Calculated values of lattice parameter a, elastic constant C12 and longitudinal speed of sound are reported here for 9 crystals of the CsCl type. All calculations used MACE-MPA-0 as implemented in MACE.

```
crystal  a (Å)  C12 (GPa)  longitudinal speed of sound (km/s)
LaHg      3.92         41                                 2.7
LaZn      3.76         35                                 3.4
HfPt      3.33        161                                 3.6
InNi      3.15        106                                 4.2
ScPd      3.31         83                                 4.6
ZrRh      3.30        145                                 4.7
TaW       3.25        207                                 4.9
FeRh      3.02        182                                 5.4
AlCo      2.85        131                                 7.5
```

Where the lattice parameter a is larger, the longitudinal speed of sound is usually lower. ZrRh and InNi do not follow this tendency. ZrRh has the larger lattice parameter a (3.30 Å against 3.15 Å), but its longitudinal speed of sound is higher (4.7 km/s against 4.2 km/s). The highest longitudinal speed of sound in the table belongs to AlCo (7.5 km/s), the lowest to LaHg (2.7 km/s).